Here you find calculated Fermi velocity and density of states near the Fermi level for 13 crystals of two elements. The method is PBEsol, and the program is SIESTA. We did not relax the structures with the same method. The relaxation was done before, with PBE. The mean atomic mass is taken from the formula. It is not a result of the calculations.

```
crystal  structure  mean Fermi velocity (×10⁵ m/s)  DOS within 0.2 eV of the Fermi level (states/eV per atom)  mean atomic mass (u)
CrSe     NiAs type                           3.380                                                       0.49                 65.48
Al2Cu    CdI2 type                          10.180                                                       0.25                 39.17
LaTe     rock salt                           6.760                                                       0.68                133.25
InTe     rock salt                           9.486                                                       0.49                121.21
CrTe     NiAs type                           3.020                                                       1.20                 89.80
Mo2N          R-3m                           4.018                                                       0.58                 68.64
FeSb     NiAs type                           2.703                                                       1.06                 88.80
GaBi        P4/nmm                           6.454                                                       0.32                139.35
NiO      rock salt                           3.061                                                       0.74                 37.35
TiNi          Cmcm                           2.046                                                       0.70                 53.28
YGa2        P6/mmm                           6.257                                                       0.43                 76.12
SrSi          Cmcm                           3.976                                                       0.39                 57.85
FeO      NiAs type                           1.882                                                       0.79                 35.92
```

Compare the density of states near the Fermi level and Fermi velocity columns. Mostly, where the density of states near the Fermi level is higher, the Fermi velocity is lower. Not all crystals follow it. LaTe has a higher density of states near the Fermi level than SrSi, 0.68 states/eV per atom versus 0.39 states/eV per atom. Its Fermi velocity, however, is higher: 6.760 ×10⁵ m/s versus 3.976 ×10⁵ m/s. The density of states near the Fermi level spans from 0.25 states/eV per atom for Al2Cu to 1.20 states/eV per atom for CrTe.